# Crystals of space group Pm that contain silicon: lattice parameter b and formation energy

For 14 crystals of space group Pm that contain silicon, the lattice parameter b and formation energy were calculated with PBEsol using VASP. The results are collected in the following table.

| crystal | b (Å) | formation energy (eV/atom) |
|---|---|---|
| Ti2WSiO8 | 2.8202 | -2.725 |
| ZrTi2Ni2Si3 | 3.6784 | -0.534 |
| Pd4SiGe3 | 3.5396 | -0.530 |
| Ti2PdPtSi4 | 3.7257 | -0.576 |
| CdSiH2O4 | 2.8885 | -1.683 |
| Co3PtSi2Sn2 | 3.5025 | -0.288 |
| Si5SnPbC5 | 3.1218 | 0.209 |
| HfSiC2 | 3.1902 | -0.316 |
| Si8GeC7 | 3.1344 | -0.029 |
| ZrNb2IrSi4 | 3.8296 | -0.611 |
| PdPtIr2Si2Ge2 | 3.5891 | -0.599 |
| Si5Sn7 | 4.2635 | 0.131 |
| Ni6PdIrSi8 | 3.3674 | -0.604 |
| Ti2NiPtSi2Ge2 | 2.9767 | -0.499 |

The largest lattice parameter b in the table belongs to Si5Sn7 (4.2635 Å), whereas the smallest lattice parameter b is found for Ti2WSiO8 (2.8202 Å). Comparing the columns for lattice parameter b and formation energy reveals no consistent trend.